**Minimum direct gaps for a set of crystals that contain antimony**

The table lists the minimum direct gaps of 16 crystals that contain antimony, calculated with HSE06 in the unnamed code. The structures used in these calculations had previously been relaxed with r2SCAN. Values of the mean atomic mass were obtained from the formula, not from the calculations.

\begin{tabular}{lrr}
\hline
crystal & minimum direct gap (eV) & mean atomic mass (u) \\
\hline
B5SbAsP3 (R3m) & 2.3 & 34 \\
Al7Sb4As3 (Cm) & 1.7 & 64 \\
Al2SbAs (Pmn2\_1) & 1.5 & 63 \\
Al5SbAsP3 (R3m) & 1.4 & 42 \\
Al7Sb2As2P3 (R3m) & 1.3 & 48 \\
Mg2Ge2Sb3P (C2) & 1.2 & 74 \\
ZnSb (Pbca) & 1.0 & 94 \\
Al2In3Sb5 (I-4m2) & 1.0 & 101 \\
AlGa3Sb4 (Amm2) & 0.9 & 90 \\
GaSb (zinc blende) & 0.8 & 96 \\
GaIn5SbP5 (Pmm2) & 0.7 & 77 \\
AlIn4Sb5 (R3m) & 0.6 & 110 \\
AlGa2InSb4 (R3m) & 0.6 & 96 \\
InSb (zinc blende) & 0.3 & 118 \\
Ga6Sb5As (Cm) & 0.3 & 92 \\
In4CdSb4S (R3m) & 0.3 & 109 \\
\hline
\end{tabular}

Grouping the table by whether the crystals contain arsenic gives a mean minimum direct gap of 1.4 eV for those 6 crystals and 0.7 eV for the others. With some exceptions, the crystals with a higher mean atomic mass are those with a smaller minimum direct gap. Al2In3Sb5 and Ga6Sb5As do not follow this trend. Al2In3Sb5 has the higher mean atomic mass (101 u against 92 u), but its minimum direct gap is larger (1.0 eV against 0.3 eV).